The values below are calculated with PBEsol in VASP and cover the density, Fermi velocity and density of states near the Fermi level of 7 crystals that contain zirconium. We take the mean atomic mass from the formula, so it does not depend on the calculations.

| crystal | structure | density (g/cm³) | mean atomic mass (u) | mean Fermi velocity (×10⁵ m/s) | DOS within 0.2 eV of the Fermi level (states/eV per atom) |
|---|---|---|---|---|---|
| ZrWN2 | P4/mmm | 11.623 | 76 | 6.22 | 0.51 |
| ZrTaC | R3m | 10.431 | 95 | 4.08 | 0.62 |
| ZrInFeCo | F-43m | 9.069 | 80 | 2.21 | 0.33 |
| ZrMo | CsCl type | 8.643 | 94 | 4.66 | 1.66 |
| ZrTaC2 | P-4m2 | 8.274 | 74 | 5.66 | 0.35 |
| ZrTiNi2 | Heusler | 7.324 | 64 | 3.12 | 1.31 |
| ZrP2 | P6/mmm | 5.325 | 51 | 6.91 | 0.59 |

Of all crystals listed, ZrWN2 shows the highest density, at 11.623 g/cm³, while ZrP2 shows the lowest, at 5.325 g/cm³. The mean atomic mass and the density follow a common tendency, with a higher mean atomic mass generally going with a higher density. The tendency does not hold for ZrMo and ZrWN2. With a mean atomic mass of 94 u, ZrMo exceeds ZrWN2 (76 u) in this respect, but its density of 8.643 g/cm³ is lower than that of ZrWN2, which is 11.623 g/cm³. Although the atoms of ZrMo are heavier, it is the less dense of the two because they take up more room, with a volume per atom of 17.98 Å³ against 10.82 Å³ for ZrWN2. Since density is the mean atomic mass divided by the volume per atom, this difference in volume accounts for the result.